## Crystals of space group R3m that contain silicon: formation energy and density

Computed with PBE (CP2K 2026.2): formation energy and density for 11 crystals of space group R3m that contain silicon. The mean atomic mass column is taken from the formula, not calculated.

```
crystal     formation energy (eV/atom)  density (g/cm³)  mean atomic mass (u)
Ta4Si3                           0.062             11.0                 115.4
Hf2Si3C5                        -0.103              6.6                  50.1
Co2IrRuSi8                      -0.339              6.2                  53.0
Co2PtRuSi8                      -0.345              6.2                  53.2
Si2Ge2Sn                         0.096              4.3                  64.0
Zr2Si3Ge5                        0.170              4.3                  63.0
Si5Ge9                           0.024              4.2                  56.7
Ti2Si3C5                        -0.132              3.5                  24.0
Si9Pb                            0.161              3.4                  46.0
Si3C                             0.280              2.7                  24.1
TiSi3O8                         -2.696              1.9                  21.7
```

The mean atomic mass and the density tend to move together: higher mean atomic mass, higher density. Si2Ge2Sn breaks the pattern relative to Hf2Si3C5, with a higher mean atomic mass (64.0 u vs 50.1 u) but a lower density (4.3 g/cm³ vs 6.6 g/cm³). Although the atoms of Si2Ge2Sn are heavier, each takes up 24.760 Å³ compared with 12.566 Å³ in Hf2Si3C5. Density is mean atomic mass divided by volume per atom, so Si2Ge2Sn ends up the less dense of the two. At 11.0 g/cm³, the density of Ta4Si3 is the highest here. The density of TiSi3O8, 1.9 g/cm³, is the lowest. With PBE, volumes tend to come out a bit too large, which makes densities a bit too low.